Crystals that contain selenium: effective electron mass, band gap and effective hole mass

The table gives calculated effective electron mass, band gap and effective hole mass for 17 crystals that contain selenium. The calculations were done in GPAW with local orbitals at the LDA level. For the crystal structures we relied on a previous relaxation done with r2SCAN+D3(BJ).

```json
[
  {"crystal": "Bi2Sb2TeSe2S3 (Pm)", "electron mass (mₑ)": 0.149, "band gap (eV)": 0.306, "hole mass (mₑ)": 0.509},
  {"crystal": "Hf2Se3S (Pm)", "electron mass (mₑ)": 0.421, "band gap (eV)": 0.321, "hole mass (mₑ)": 0.237},
  {"crystal": "Bi6Te7Se2 (C2/m)", "electron mass (mₑ)": 0.107, "band gap (eV)": 0.423, "hole mass (mₑ)": 0.173},
  {"crystal": "GaIn3Se2S2 (Pm)", "electron mass (mₑ)": 0.102, "band gap (eV)": 0.439, "hole mass (mₑ)": 0.170},
  {"crystal": "In2SeS (Pnma)", "electron mass (mₑ)": 0.093, "band gap (eV)": 0.440, "hole mass (mₑ)": 0.156},
  {"crystal": "Ga3InSe4 (P3m1)", "electron mass (mₑ)": 0.086, "band gap (eV)": 0.464, "hole mass (mₑ)": 0.161},
  {"crystal": "Ga4TeSe3 (P2/m)", "electron mass (mₑ)": 0.104, "band gap (eV)": 0.523, "hole mass (mₑ)": 0.179},
  {"crystal": "As2Se3 (Pnma)", "electron mass (mₑ)": 0.291, "band gap (eV)": 0.622, "hole mass (mₑ)": 0.735},
  {"crystal": "Zr2Sn2SeS7 (P3m1)", "electron mass (mₑ)": 0.563, "band gap (eV)": 0.657, "hole mass (mₑ)": 0.562},
  {"crystal": "Ga2SeS (Cm)", "electron mass (mₑ)": 0.295, "band gap (eV)": 0.934, "hole mass (mₑ)": 0.327},
  {"crystal": "In2SeS (Cm)", "electron mass (mₑ)": 0.245, "band gap (eV)": 1.012, "hole mass (mₑ)": 0.329},
  {"crystal": "ScAlSe3 (P3m1)", "electron mass (mₑ)": 0.202, "band gap (eV)": 1.041, "hole mass (mₑ)": 0.431},
  {"crystal": "SnSeS (Pc)", "electron mass (mₑ)": 0.236, "band gap (eV)": 1.261, "hole mass (mₑ)": 0.502},
  {"crystal": "Ge3SnSe4S4 (P1)", "electron mass (mₑ)": 0.595, "band gap (eV)": 1.341, "hole mass (mₑ)": 0.524},
  {"crystal": "GeSn3Se4S4 (P1)", "electron mass (mₑ)": 0.255, "band gap (eV)": 1.352, "hole mass (mₑ)": 0.553},
  {"crystal": "Al2SeS (Cm)", "electron mass (mₑ)": 0.449, "band gap (eV)": 1.359, "hole mass (mₑ)": 0.472},
  {"crystal": "GeSeS (Pc)", "electron mass (mₑ)": 0.576, "band gap (eV)": 1.399, "hole mass (mₑ)": 0.513}
]
```

In general, the effective hole mass and the effective electron mass go up together, although not in every case. Bi2Sb2TeSe2S3 and Hf2Se3S depart from this pattern. The effective hole mass is larger for Bi2Sb2TeSe2S3 (0.509 mₑ) than for Hf2Se3S (0.237 mₑ), yet the effective electron mass of Bi2Sb2TeSe2S3, at 0.149 mₑ, is smaller than the 0.421 mₑ found for Hf2Se3S.